Net spin moment per atom and formation energy computed for crystals that contain nickel

The table below lists the net spin moment per atom and formation energy of 10 crystals that contain nickel, calculated with PBE in Quantum ESPRESSO. Note on the columns: the mean atomic mass is obtained from the formula, not from the calculations.

\begin{tabular}{lrrr}
\hline
crystal & net moment per atom (μB) & mean atomic mass (u) & formation energy (eV/atom) \\
\hline
Al4CoNi2Pt (P4mm) & 0.05 & 60 & -0.68 \\
FeNiPtW (P4mm) & 0.84 & 123 & -0.09 \\
LuCoNiO4 (R3m) & 0.55 & 51 & -1.76 \\
SrZrNi10 (P6/mmm) & 0.26 & 64 & -0.12 \\
AlCoNi (Cm) & 0.29 & 48 & -0.27 \\
Co4Ni8PdPt (P2/m) & 0.93 & 72 & 0.05 \\
Fe5NiRh4 (P4/m) & 2.04 & 75 & -0.03 \\
Fe3Ni3Pt (R3m) & 1.48 & 77 & 0.00 \\
CaNiPI (R3m) & 0.09 & 64 & -0.77 \\
Al2CoNi (Imm2) & 0.12 & 43 & -0.58 \\
\hline
\end{tabular}

The net spin moment per atom and the formation energy tend to rise together: where the net spin moment per atom is larger, the formation energy is usually higher too. Compare LuCoNiO4 and Al2CoNi: the net spin moment per atom is 0.55 μB for LuCoNiO4 and 0.12 μB for Al2CoNi, so LuCoNiO4 has the larger net spin moment per atom. Its formation energy, however, is lower: -1.76 eV/atom against -0.58 eV/atom. Averaged over the 3 crystals that contain iron, the net spin moment per atom is 1.45 μB, compared with 0.33 μB for the remaining crystals. The net spin moment per atom is largest for Fe5NiRh4 and smallest for Al4CoNi2Pt, at 2.04 μB and 0.05 μB respectively.